Calculations with PBEsol, carried out in the unnamed plane-wave code, give the volume per atom and transverse speed of sound of the 12 crystals that contain oxygen listed below.

```json
[
  {"crystal": "ScAl2InO6", "structure": "R3", "volume per atom (Å³)": 9.978, "transverse speed of sound (km/s)": 4.432},
  {"crystal": "Ga2O3", "structure": "R-3", "volume per atom (Å³)": 10.175, "transverse speed of sound (km/s)": 3.763},
  {"crystal": "LuTaO4", "structure": "P2_1", "volume per atom (Å³)": 11.461, "transverse speed of sound (km/s)": 3.012},
  {"crystal": "AlGa2Ag3O6", "structure": "C2/m", "volume per atom (Å³)": 11.588, "transverse speed of sound (km/s)": 2.781},
  {"crystal": "SrCaAu4O8", "structure": "I-4", "volume per atom (Å³)": 13.324, "transverse speed of sound (km/s)": 2.245},
  {"crystal": "Ca2In2O5", "structure": "C2/c", "volume per atom (Å³)": 13.560, "transverse speed of sound (km/s)": 3.023},
  {"crystal": "InCuO2", "structure": "P6_3/mmc", "volume per atom (Å³)": 13.637, "transverse speed of sound (km/s)": 2.404},
  {"crystal": "Ba2FeBiO6", "structure": "Fm-3m", "volume per atom (Å³)": 13.999, "transverse speed of sound (km/s)": 2.971},
  {"crystal": "BaBiAsO6", "structure": "P312", "volume per atom (Å³)": 15.400, "transverse speed of sound (km/s)": 2.487},
  {"crystal": "Ba2Fe2H2Se2O", "structure": "I4/mmm", "volume per atom (Å³)": 17.968, "transverse speed of sound (km/s)": 2.354},
  {"crystal": "Th4Se3SO4", "structure": "I4mm", "volume per atom (Å³)": 18.295, "transverse speed of sound (km/s)": 2.640},
  {"crystal": "Cs2Sn2O3", "structure": "R-3m", "volume per atom (Å³)": 25.515, "transverse speed of sound (km/s)": 1.887}
]
```

- With 4.432 km/s, ScAl2InO6 shows the highest transverse speed of sound of the set, whereas Cs2Sn2O3, at 1.887 km/s, shows the lowest transverse speed of sound.
- A tendency can be seen for the transverse speed of sound to be lower in crystals whose volume per atom is larger.
- Compared with SrCaAu4O8, Th4Se3SO4 has the larger volume per atom (18.295 Å³ against 13.324 Å³). Even so, its transverse speed of sound is higher: 2.640 km/s against 2.245 km/s.
- In the comparison of Ca2In2O5 with AlGa2Ag3O6, the tendency is broken once more. Here Ca2In2O5 has the larger volume per atom of the two, at 13.560 Å³ against 11.588 Å³, whereas its transverse speed of sound of 3.023 km/s is higher than the 2.781 km/s of AlGa2Ag3O6.
- A mean transverse speed of sound of 3.286 km/s is found for the 3 crystals that contain indium, compared with 2.682 km/s for the others.